### Calculated defect formation energy and outward shift of the neighbours of point defects in crystals that contain gallium

Listed here are 11 point defects in crystals that contain gallium together with their defect formation energy and outward shift of the neighbours, which were computed with PBE using VASP.

```
crystal      crystal structure                                               defect  defect formation energy (eV)  mean outward shift of neighbours (Å)
Al2Ga4SbAs5               P3m1           As vacancy (site 1 of 5), cell of 35 atoms                           3.1                                -0.275
Al2Ga3InP6                P3m1            P vacancy (site 3 of 6), cell of 35 atoms                           3.3                                -0.160
AlGa3AsP3                  R3m            P vacancy (site 2 of 3), cell of 31 atoms                           3.0                                -0.104
AlGa2P3                   P3m1                         Al vacancy, cell of 23 atoms                           4.6                                -0.022
Nb4GaSe8                 F-43m                         Nb vacancy, cell of 25 atoms                           2.8                                 0.003
AlGa5P6                     Cm     P-on-Ga antisite (site 5 of 5), cell of 24 atoms                           2.6                                 0.007
Al2GaIn3N6                P3m1  N vacancy (next to 1 Al and 3 In), cell of 35 atoms                           1.6                                 0.035
AlGaIn2N4                 P3m1  N vacancy (next to 3 Al and 1 Ga), cell of 31 atoms                           3.9                                 0.065
GaAlN2                    P3m1           Ga vacancy (site 2 of 2), cell of 31 atoms                           6.9                                 0.182
Ga5InP6                   P3m1     In-on-P antisite (site 5 of 6), cell of 36 atoms                           2.9                                 0.197
Al2Ga3SbAs4                R3m    Sb-on-Ga antisite (site 1 of 3), cell of 30 atoms                           2.1                                 0.259
```

The defect formation energy ranges from 1.6 eV for the N vacancy in Al2GaIn3N6 up to 6.9 eV for the Ga vacancy in GaAlN2. The defect formation energy and the outward shift of the neighbours show no clear relation to each other in this table. Only neutral defects are treated, and the energies assume that atoms are exchanged with the pure elements.